The table holds calculated net spin moment per atom and lattice parameter a. It covers 8 crystals of space group Im-3 that contain oxygen. The calculations used PBE+U in VASP 6.6.1.

```
crystal      net moment per atom (μB)  a (Å)
Mn4Cr3PbO12                     1.200   7.55
LiMn3Ni4O12                     0.700   7.33
LiCr4Ni3O12                     0.650   7.33
BaCr7O12                        1.000   7.55
NaMn3Cr4O12                     1.100   7.43
NaMn7O12                        1.300   7.43
CaMn3Ni4O12                     0.750   7.37
CaCr3Co4O12                     0.800   7.34
```

Of all entries, NaMn7O12 has the largest net spin moment per atom: 1.300 μB. At the other end is LiCr4Ni3O12, with 0.650 μB. As a rule, the net spin moment per atom is larger where the lattice parameter a is larger. The rule is not strict. An exception: BaCr7O12 has a larger lattice parameter a than NaMn7O12 (7.55 Å against 7.43 Å). Its net spin moment per atom is smaller all the same (1.000 μB against 1.300 μB). Crystals that contain nickel: 3 entries, mean net spin moment per atom 0.700 μB. All others: mean net spin moment per atom 1.080 μB.